### Calculated volume per atom and density of crystals that contain hafnium

The volume per atom and density shown here for 9 crystals that contain hafnium come from PET-OMAD-S calculations run in UPET. No calculation is needed for the mean atomic mass, since the formula fixes it.

| crystal | volume per atom (Å³) | density (g/cm³) | mean atomic mass (u) |
|---|---|---|---|
| HfTi2SiS8 (Pmma) | 19.2 | 4.0 | 47 |
| HfSi5C6 (R3) | 11.1 | 4.9 | 33 |
| HfTi3Si3Ge (Pm) | 15.4 | 6.5 | 60 |
| HfSiO4 (R-3m) | 9.2 | 8.1 | 45 |
| HfAgSi2 (P4/nmm) | 16.2 | 8.8 | 86 |
| ZrHfGe2 (P4/mmm) | 19.5 | 8.8 | 104 |
| HfNbSiGe (Pmm2) | 17.0 | 9.1 | 93 |
| HfTiCuBi3 (Pmm2) | 22.0 | 11.5 | 153 |
| ZrHfTa2W2 (Pmma) | 18.8 | 14.7 | 167 |

The volume per atom and the mean atomic mass mostly move together, so a larger volume per atom usually means a higher mean atomic mass. Compare HfTi2SiS8 with HfAgSi2. Although the volume per atom of HfTi2SiS8 is larger (19.2 Å³ against 16.2 Å³), its mean atomic mass is lower, at 47 u against 86 u.

On average, the volume per atom is 14.7 Å³ for the 6 crystals that contain silicon and 20.1 Å³ for the rest. The volume per atom ranges from 9.2 Å³ for HfSiO4 up to 22.0 Å³ for HfTiCuBi3. Compare HfTi2SiS8 and ZrHfGe2: almost the same volume per atom, at 19.2 Å³ and 19.5 Å³, but a mean atomic mass of 47 u against 104 u.